Phosphorus-doped crystals that contain selenium, distance to the site's neighbours and change in volume per atom

This entry lists 16 phosphorus-doped crystals that contain selenium together with their distance to the site's neighbours and change in volume per atom, which I obtained from r2SCAN+D3(BJ)-ATM calculations in the unnamed code.

```
crystal,crystal structure,defect,mean distance to neighbours (Å),change in volume (%)
PdSeS,Pca2_1,"P-doped, cell of 24 atoms",2.320,-4.584
Ga3InTeSe3,P3m1,"P-doped, −0.75% biaxial strain in the (0001) plane, cell of 32 atoms",2.305,-2.352
Sb2Te2Se,R-3m,"P-doped, cell of 35 atoms",2.614,-1.859
MoSeS,R3m,"P-doped, −3% biaxial strain in the (0001) plane, cell of 36 atoms",2.385,-1.562
InAg2BSe4,I-4,"P-doped, cell of 32 atoms",1.936,-1.230
GaAgSe2,I-42d,"P-doped, cell of 32 atoms",2.360,-1.062
HgSe,R3m,"P-doped, −1.2% biaxial strain in the (111) plane, cell of 32 atoms",2.442,-0.787
Cd3SeS2,Cm,"P-doped, cell of 36 atoms",2.500,-0.717
Pt5Te2Se8,P-3m1,"P-doped, cell of 45 atoms",2.414,-0.688
Mg3Cd3Se5S,P3m1,"P-doped, cell of 48 atoms",2.510,-0.607
WMo3SeS7,P3m1,"P-doped, cell of 48 atoms",2.413,-0.452
ZrSn2SeS5,P3m1,"P-doped, cell of 36 atoms",2.621,-0.435
WSeS,P3m1,"P-doped, cell of 48 atoms",2.424,-0.431
KMo3Se3,P6_3/m,"P-doped, cell of 28 atoms",2.528,-0.341
SnSeS,P-3m1,"P-doped, −0.8% biaxial strain in the (0001) plane, cell of 24 atoms",2.635,0.111
Ba3In2SeO5,P4/mmm,"P-doped, cell of 44 atoms",3.857,0.155
```

Of all entries, P-doped Ba3In2SeO5 comes out with the largest distance to the site's neighbours (3.857 Å), while P-doped InAg2BSe4 has the smallest (1.936 Å). I see the change in volume per atom and the distance to the site's neighbours rising together in most cases: a crystal with a larger change in volume per atom usually has a larger distance to the site's neighbours. P-doped WMo3SeS7 does not fit this: its change in volume per atom is larger than that of P-doped Sb2Te2Se (-0.452 % against -1.859 %), yet its distance to the site's neighbours is smaller (2.413 Å against 2.614 Å).